## Crystals of space group Pm compared by Young's modulus and volume per atom

We calculated the Young's modulus and volume per atom of 9 crystals of space group Pm with PET-MAD-S 1.6, using UPET, and collected the results in the table below. The mean atomic mass needs no calculation of this kind, since the formula fixes it.

```
crystal,Young's modulus (GPa),mean atomic mass (u),volume per atom (Å³)
GaAl3N4,303.4,26,10.66
ScAl2GaN4,229.0,28,11.62
Ti2PtMoSi4,147.8,62,14.88
Zr3TaSi2Ge2,200.1,82,17.49
Si8Ge7C,132.1,47,19.92
Ca12AsP3N4,103.6,35,20.92
Mg3In3SiGe,33.1,65,22.73
In6SbAs5,59.9,99,29.43
CsK3Ag2BiSb,20.2,100,37.14
```

- The Young's modulus is highest for GaAl3N4 (303.4 GPa) and lowest for CsK3Ag2BiSb (20.2 GPa).
- Broadly speaking, the crystals whose Young's modulus is higher are the ones whose volume per atom is smaller.
- For Zr3TaSi2Ge2 against Ti2PtMoSi4 it works the other way: the higher Young's modulus belongs to Zr3TaSi2Ge2 (200.1 GPa against 147.8 GPa), but the volume per atom of Zr3TaSi2Ge2 is larger (17.49 Å³ against 14.88 Å³).
- On average, the Young's modulus is 212.0 GPa for the 3 crystals that contain nitrogen and 98.9 GPa for all others.